A table of band gaps for crystals that contain mercury

Take 8 crystals that contain mercury. Their band gaps were worked out with vdW-DF-C09 in SIESTA, and that is what the table shows. All crystal structures had been relaxed with PBE before these calculations were run. We didn't calculate the mean atomic mass. You can read it off the chemical formula.

```
crystal               band gap (eV)  mean atomic mass (u)
MnHgPb2O4 (P4/mmm)            0.251                 91.74
NaSc3HgAs4 (P-43m)            0.710                 73.13
NaSc3HgSb4 (P-43m)            0.461                 93.94
HgPd2Pt (C2/m)                0.000                152.13
NaSc3HgSb2As2 (Cmm2)          0.258                 83.53
NaSc3HgSb3As (R3m)            0.345                 88.74
GaHgTeSe (P4/mmm)             0.000                119.22
NaSc3HgSbAs3 (R3m)            0.332                 78.33
```

On the whole, the higher the mean atomic mass, the smaller the band gap, as a rule rather than without fail. The tendency does not hold for every pair. NaSc3HgSb4 has the higher mean atomic mass (93.94 u against 83.53 u for NaSc3HgSb2As2), yet its band gap of 0.461 eV is larger than that of NaSc3HgSb2As2, at 0.258 eV. The mean band gap is 0.421 eV for the 5 crystals that contain sodium and 0.084 eV for all the rest.